### Calculated formation energy and minimum direct gap of crystals of space group C2/m that contain oxygen

Below are 14 crystals of space group C2/m that contain oxygen with their formation energy and minimum direct gap, as calculated using Quantum ESPRESSO 7.5 with PBEsol. Mean atomic masses were derived from the formulas, not obtained from the calculations.

| crystal | formation energy (eV/atom) | mean atomic mass (u) | minimum direct gap (eV) |
|---|---|---|---|
| Li2AlGaO4 | -2.42 | 22 | 5.03 |
| Sc2Si2O7 | -3.27 | 23 | 4.57 |
| Mg2ZnO3 | -2.32 | 27 | 3.43 |
| KLaC2O6 | -2.21 | 30 | 4.37 |
| ScAlCu2O4 | -2.23 | 33 | 2.04 |
| MgZn6O7 | -1.57 | 38 | 1.21 |
| HfGe3O8 | -2.16 | 44 | 1.89 |
| Hf2Ti3O10 | -3.15 | 44 | 1.62 |
| LiZr2BiO6 | -2.53 | 49 | 2.68 |
| Cd4SiSnO8 | -1.51 | 52 | 0.31 |
| ZrHf2GeO8 | -2.91 | 54 | 2.01 |
| ZrHf4O10 | -3.54 | 64 | 3.69 |
| LiAg7O4 | -0.27 | 69 | 0.51 |
| Bi4BrNO4 | -0.76 | 99 | 0.48 |

Minimum direct gap ranges from 0.31 eV for Cd4SiSnO8 up to 5.03 eV for Li2AlGaO4. By and large, minimum direct gap decreases as mean atomic mass increases across these crystals. One exception: ZrHf4O10 has the higher mean atomic mass (64 u against 38 u for MgZn6O7), yet its minimum direct gap (3.69 eV) is larger than that of MgZn6O7 (1.21 eV). As a caveat, a calculation of this type cannot confirm that all of these crystals can be made. Some are known only on paper.